Maximum shift of a host atom and outward shift of the neighbours of point defects in crystals that contain tin

This table brings together 12 point defects in crystals that contain tin and reports their maximum shift of a host atom and outward shift of the neighbours, which we compute with GFN1-xTB in tblite 0.8.0.

```
crystal    crystal structure                                                defect  max. shift of a host atom (Å)  mean outward shift of neighbours (Å)
Si4Ge5Sn                Imm2           Ge vacancy (next to 4 Si), cell of 29 atoms                           2.31                                 -0.62
Si4Ge5Sn3               P3m1  Sn vacancy (next to 3 Ge and 1 Si), cell of 35 atoms                           2.28                                 -0.71
Si2Sn3                  R-3m           Si vacancy (next to 4 Sn), cell of 29 atoms                           1.56                                 -0.47
Si8Ge3Sn                P3m1            Ge vacancy (site 3 of 3), cell of 35 atoms                           0.69                                 -0.37
Si7SnC8                   Pm            Si vacancy (site 7 of 7), cell of 31 atoms                           0.49                                  0.33
Si3Ge3SnC                 Cm      C-on-Ge antisite (site 2 of 3), cell of 32 atoms                           0.42                                 -0.37
Si7Sn                  P-4m2            Si vacancy (site 3 of 4), cell of 31 atoms                           0.40                                 -0.37
Si4SnC5                  I-4                   Sn-on-Si antisite, cell of 30 atoms                           0.21                                  0.20
Ge5Sn                   P3m1     Sn-on-Ge antisite (site 2 of 5), cell of 24 atoms                           0.17                                  0.13
Si3Ge3Sn2               P3m1    Si-on-Ge antisite (next to 4 Sn), cell of 32 atoms                           0.17                                 -0.05
Si2GeSn                  R3m                   Ge-on-Sn antisite, cell of 28 atoms                           0.16                                 -0.16
Ge7Sn                   P3m1            Ge vacancy (site 5 of 7), cell of 31 atoms                           0.12                                 -0.08
```

The maximum shift of a host atom ranges from 0.12 Å for the Ge vacancy in Ge7Sn to 2.31 Å for the Ge vacancy in Si4Ge5Sn. On the whole, the outward shift of the neighbours falls as the maximum shift of a host atom rises: where the maximum shift of a host atom is larger, the outward shift of the neighbours is mostly smaller. One exception involves the Si vacancy in Si7SnC8 and the Ge-on-Sn antisite in Si2GeSn. Although the Si vacancy in Si7SnC8 has the larger maximum shift of a host atom, with 0.49 Å against 0.16 Å, its outward shift of the neighbours of 0.33 Å is larger than that of the Ge-on-Sn antisite in Si2GeSn, -0.16 Å. The comparison of the Sn-on-Si antisite in Si4SnC5 with the Ge vacancy in Ge7Sn gives a further counterexample. Here the Sn-on-Si antisite in Si4SnC5 has the larger maximum shift of a host atom (0.21 Å against 0.12 Å), and its outward shift of the neighbours nonetheless is larger (0.20 Å against -0.08 Å).